Calculated maximum shift of a host atom and defect formation energy of point defects in crystals that contain copper

The following table gathers 13 point defects in crystals that contain copper. For each of them, the maximum shift of a host atom and defect formation energy were obtained by calculation with PET-OMAD-S in UPET.

```
crystal,crystal structure,defect,max. shift of a host atom (Å),defect formation energy (eV)
SrCuP,P6_3/mmc,"Sr vacancy, cell of 23 atoms",0.06,3.7
CuI,wurtzite,"I interstitial, cell of 37 atoms",2.62,1.8
Zr3Cu4Si2,P-62m,"Si interstitial, cell of 28 atoms",1.73,1.8
Cu2Sb,P4/nmm,"Cu-on-Sb antisite, cell of 24 atoms",0.14,0.9
Al4CuRu,P4/mmm,"Cu-on-Al antisite, cell of 24 atoms",0.36,0.4
Al3Cu2,C2/m,"N interstitial, cell of 36 atoms",0.24,-0.8
Al5Cu2AgIr2,Cm,"Cu vacancy (10-fold site), cell of 29 atoms",0.18,1.2
Cu4I3Cl,P-43m,"Cl vacancy, cell of 31 atoms",0.81,2.3
CuRh2S4,spinel,"S interstitial, cell of 29 atoms",0.91,1.8
Cu2Ag10Sn3Sb,Pm,"Ag vacancy (site 6 of 10), cell of 31 atoms",0.11,0.4
Al2CuRu,Cmmm,"Al-on-Ru antisite (next to 8 Al, 3 Cu and 3 Ru), cell of 32 atoms",0.19,2.0
Cu,fcc,"N interstitial, cell of 28 atoms",0.11,1.9
Cu8Ag3AuSn4,Cm,"Ag-on-Cu antisite (site 6 of 6), cell of 32 atoms",0.10,0.1
```

If one sorts the table by maximum shift of a host atom, the defect formation energy shows no clear pattern along the list. Of all the crystals in the table, the I interstitial in CuI has the largest maximum shift of a host atom, 2.62 Å, and the Sr vacancy in SrCuP the smallest, 0.06 Å.

The energies below are for neutral defects, with the pure elements serving as the source and sink of atoms.